# Current results on band gaps for crystals of space group Pmn2_1 that contain oxygen

The table below lists the band gaps I have calculated so far for 8 crystals of space group Pmn2_1 that contain oxygen, using r2SCAN+rVV10 in VASP. The starting point was a set of structures relaxed earlier with r2SCAN. Mean atomic masses follow from the formulas alone. They are not output of the calculations.

```
crystal  band gap (eV)  mean atomic mass (u)
NbWO4             0.00                 56.79
TaNbO4            0.00                 56.31
NbMoO4            0.00                 42.14
TiNbO4            0.00                 34.13
MgZnO2            2.32                 30.42
GaHO2             4.03                 25.68
FeHO2             0.53                 22.21
CrHO2             2.01                 21.25
```

As far as I can see, the mean atomic mass tends to run against the band gap: where the band gap is larger, the mean atomic mass is usually lower. I note an exception in MgZnO2 compared with FeHO2: its band gap is larger (2.32 eV versus 0.53 eV), while its mean atomic mass is higher (30.42 u versus 22.21 u). The 4 crystals that contain niobium have a mean band gap of 0.00 eV, while the others average 2.22 eV.